This table holds the calculated shear modulus and bulk modulus of 17 crystals of space group P3m1. The calculations were done in the unnamed code at the PBEsol level.

```
crystal     shear modulus (GPa)  bulk modulus (GPa)
Si5PbC6                     139               191.6
NiRhRu2                     135               295.0
Al2GaN3                     114               197.3
TiCoN2                      100               263.9
Mg3Zn2CdO6                   79               163.1
TaWGe                        65               179.8
AlWC2                        64               190.4
NbGaN2                       61               191.1
Al6GaBAs8                    39                75.1
Ga3As2N                      39                83.1
TaNbGe                       38               168.5
Ge2Sn                        32                56.0
BeCdHgSe3                    18                55.5
InAgSeS                      18                78.1
Mg2Cd4SeS5                   17                58.0
MgCd3Se2S2                   16                54.9
Cd4TeSe3                     14                48.4
```

The bulk modulus is highest for NiRhRu2 (295.0 GPa) and lowest for Cd4TeSe3 (48.4 GPa). On the whole, a higher bulk modulus tends to come with a higher shear modulus. This does not hold for NbGaN2 and Mg3Zn2CdO6. The bulk modulus of NbGaN2 is higher (191.1 GPa against 163.1 GPa), but its shear modulus of 61 GPa is lower than the 79 GPa of Mg3Zn2CdO6. The tendency also breaks down for TiCoN2 and Si5PbC6. Although TiCoN2 has a higher bulk modulus than Si5PbC6, 263.9 GPa versus 191.6 GPa, its shear modulus of 100 GPa is lower than the 139 GPa of Si5PbC6. Averaged over the 5 crystals that contain selenium, the bulk modulus is 59.0 GPa. For the remaining crystals the mean is 171.2 GPa.